## Point defects in crystals that contain gallium: calculated outward shift of the neighbours and defect formation energy

We calculate the outward shift of the neighbours and defect formation energy of 13 point defects in crystals that contain gallium with PET-OMat-S+D3(BJ), using UPET, and collect the results in the table below.

| crystal | crystal structure | defect | mean outward shift of neighbours (Å) | defect formation energy (eV) |
|---|---|---|---|---|
| GaIn3Se3S | P3m1 | S vacancy, cell of 31 atoms | 0.304 | 2.92 |
| Ga4TeSeS2 | P3m1 | Te-on-Ga antisite (site 4 of 4), cell of 32 atoms | 0.241 | 2.98 |
| AlGaIn2N4 | Pc | In-on-Ga antisite, cell of 32 atoms | 0.153 | 1.50 |
| GaAlN2 | P-4m2 | Ga vacancy, cell of 31 atoms | 0.148 | 7.79 |
| AlGaInAs3 | Cm | In-on-As antisite (site 3 of 6), cell of 24 atoms | 0.125 | 2.04 |
| LiGaS2 | P3m1 | Li-on-Ga antisite, cell of 36 atoms | 0.046 | 0.71 |
| Al2Ga2Sb3P | Amm2 | Ga-on-Al antisite (next to 2 P and 2 Sb), cell of 32 atoms | 0.010 | 0.16 |
| KGa3 | I-4m2 | K vacancy (16-fold site), cell of 23 atoms | -0.056 | 1.00 |
| Li3AlGa2O6 | C2/m | Al-on-Ga antisite, cell of 36 atoms | -0.065 | -3.03 |
| Ga4SeS3 | P3m1 | Ga-on-Se antisite, cell of 32 atoms | -0.072 | 2.91 |
| Al5GaSb6 | P3m1 | Al-on-Sb antisite (site 1 of 6), cell of 48 atoms | -0.082 | 2.35 |
| GaIn3Se2S2 | P3m1 | Se vacancy (site 2 of 2), cell of 31 atoms | -0.287 | 2.00 |
| GaAlAs2 | P3m1 | As vacancy (site 5 of 6), cell of 35 atoms | -0.290 | 2.99 |

The defect formation energy is highest for the Ga vacancy in GaAlN2, at 7.79 eV, and lowest for the Al-on-Ga antisite in Li3AlGa2O6, at -3.03 eV. If you sort by outward shift of the neighbours, the defect formation energies come out with no clear pattern.

We treat the defects as neutral and take the pure elements as the source and sink for added or removed atoms.